### Exercise: effective electron mass and effective hole mass for crystals of three elements

We look at 9 crystals of three elements. The table gives their effective electron mass and effective hole mass. The values were calculated in SIESTA with PBE. The atomic positions and cells had already been relaxed with r2SCAN. The mean atomic mass is not a calculated result. It follows from the formula.

| crystal | structure | electron mass (mₑ) | hole mass (mₑ) | mean atomic mass (u) |
|---|---|---|---|---|
| NaAg7O4 | R-3m | 2.47 | 0.62 | 70.17 |
| LiAg7O4 | R-3m | 1.26 | 0.53 | 68.84 |
| LaYO3 | P3m1 | 1.02 | 1.11 | 55.16 |
| SrMoS4 | I4_1/a | 0.85 | 1.33 | 51.97 |
| La3AlO6 | Cm | 0.70 | 2.30 | 53.97 |
| Ag3BiS3 | R3c | 0.42 | 0.47 | 89.82 |
| Tl2CO3 | P6_3/mcm | 0.37 | 0.39 | 78.13 |
| Si9Ge2Sn | Cm | 0.28 | 0.19 | 43.06 |
| Zn2CdSe3 | P3m1 | 0.09 | 0.31 | 80.01 |

There is a trend. A larger effective electron mass tends to go with a larger effective hole mass. The trend has exceptions. One is NaAg7O4. Its effective electron mass is 2.47 mₑ, above the 0.70 mₑ of La3AlO6. But its effective hole mass, 0.62 mₑ, is smaller than the 2.30 mₑ of La3AlO6. LiAg7O4 and SrMoS4 give a second exception. LiAg7O4 has the larger effective electron mass, 1.26 mₑ against 0.85 mₑ. Yet its effective hole mass is smaller, at 0.53 mₑ against 1.33 mₑ for SrMoS4.